Results for crystals with the Heusler structure: elastic constant C44 and lattice parameter a

The table below lists the elastic constant C44 and lattice parameter a of 14 crystals with the Heusler structure. All values were calculated with PET-OMAD-S in UPET 0.3.1.

| crystal | C44 (GPa) | a (Å) |
|---|---|---|
| YInAu2 | 36 | 6.8813 |
| Li2MgTl | 37 | 6.6699 |
| TiInAg2 | 67 | 6.5416 |
| LiIn2Pd | 53 | 6.5148 |
| HfInPd2 | 72 | 6.5053 |
| LiSc2Rh | 23 | 6.4721 |
| ZrInCu2 | 66 | 6.3427 |
| ZrZnIr2 | 114 | 6.2637 |
| NbAlRu2 | 123 | 6.1231 |
| V2RuW | 109 | 6.0175 |
| Ga2IrRu | 98 | 5.9989 |
| MgZnCu2 | 71 | 5.9896 |
| Ga2RhRu | 97 | 5.9698 |
| Ga2CoRu | 98 | 5.8395 |

In this table, a higher elastic constant C44 mostly goes along with a smaller lattice parameter a. This does not hold for ZrZnIr2 and MgZnCu2. Although ZrZnIr2 has the higher elastic constant C44 of the two (114 GPa against 71 GPa), its lattice parameter a is larger, at 6.2637 Å against 5.9896 Å. NbAlRu2 and Ga2RhRu also depart from the tendency: the elastic constant C44 is higher for NbAlRu2 (123 GPa) than for Ga2RhRu (97 GPa), whereas the lattice parameter a is larger for NbAlRu2 (6.1231 Å) than for Ga2RhRu (5.9698 Å). In the series Ga2CoRu 98 GPa, Ga2RhRu 97 GPa, Ga2IrRu 98 GPa, only one element changes, moving down a group of the periodic table, but the elastic constant C44 neither rises nor falls all the way.